# Data on lattice parameter a and minimum optical phonon frequency for crystals with the half-Heusler structure that contain antimony

For 8 crystals with the half-Heusler structure that contain antimony, the table reports lattice parameter a and minimum optical phonon frequency. All entries come from r2SCAN calculations run in the unnamed plane-wave code.

```
crystal  a (Å)  min. optical phonon at Γ (cm⁻¹)
GdPtSb    6.63                           115.62
YPtSb     6.58                           124.81
LuPtSb    6.49                           134.63
ScPtSb    6.35                           153.70
HfRhSb    6.27                           160.69
MnNiSb    5.89                           180.66
TiCoSb    5.85                           236.96
FeNiSb    5.84                           179.11
```

Values of lattice parameter a range from 5.84 Å for FeNiSb up to 6.63 Å for GdPtSb. As a rule, though not always, the entries with a larger lattice parameter a show a lower minimum optical phonon frequency. MnNiSb and FeNiSb run against this tendency: MnNiSb has the larger lattice parameter a of the two (5.89 Å against 5.84 Å), yet its minimum optical phonon frequency is higher (180.66 cm⁻¹ against 179.11 cm⁻¹).